### A table of densities of states near the Fermi level for crystals that contain selenium

For this table we took 9 crystals that contain selenium and ran r2SCAN+SOC calculations in the unnamed code to get their densities of states near the Fermi level. All the crystal structures had been relaxed beforehand with PBE+D3(BJ), and those were the structures the calculations used. Mean atomic mass was taken straight from the formula rather than from the calculations.

```
crystal    structure  mean atomic mass (u)  DOS within 0.2 eV of the Fermi level (states/eV per atom)
HfTaSe4         C2/m                 112.6                                                        0.3
ZrTiSe4         P2/m                  75.8                                                        0.1
TiSnSe3S          Pm                  72.6                                                        0.2
ScNbSe4        P-6m2                  75.6                                                        1.0
YNbTe2Se2      P-6m2                  99.2                                                        0.9
NbWSe4            Cm                  98.8                                                        0.5
ReMoSeS3        P3m1                  76.2                                                        0.4
TaSeS           P3m1                  97.3                                                        0.5
TaSnSe2S2         Pm                  87.0                                                        0.4
```

Looking down the density of states near the Fermi level column, ScNbSe4 came out on top with 1.0 states/eV per atom, while ZrTiSe4 was at the other end with 0.1 states/eV per atom. The mean atomic masses and densities of states near the Fermi level in the table did not line up in any clear way.